# A table of net spin moment per atom and density of states near the Fermi level for crystals that contain cobalt

The table lists the net spin moment per atom and density of states near the Fermi level of 8 crystals that contain cobalt, calculated with LDA in FLEUR.

| crystal | structure | net moment per atom (μB) | DOS within 0.2 eV of the Fermi level (states/eV per atom) |
|---|---|---|---|
| AlCo6W | P4/mmm | 0.071 | 1.18 |
| NbAlCo6 | P4/mmm | 0.149 | 1.27 |
| Fe2Co2Pt | I4mm | 1.679 | 0.94 |
| CoWAs | P4/nmm | 0.052 | 0.96 |
| Fe5Co3Pt2 | P4/mmm | 1.843 | 0.98 |
| Mn2Fe5Co3 | P4/mmm | 1.701 | 1.37 |
| MnCoNi3Pt3 | P-4m2 | 0.035 | 1.47 |
| FeCoNi4Pt2 | Pmmm | 0.950 | 1.34 |

The density of states near the Fermi level ranges from 0.94 states/eV per atom for Fe2Co2Pt to 1.47 states/eV per atom for MnCoNi3Pt3. In this table, the net spin moment per atom and the density of states near the Fermi level show no clear relation. The net spin moment per atom is almost equal for Fe2Co2Pt and Mn2Fe5Co3, at 1.679 μB and 1.701 μB, while the density of states near the Fermi level differs clearly, at 0.94 states/eV per atom and 1.37 states/eV per atom.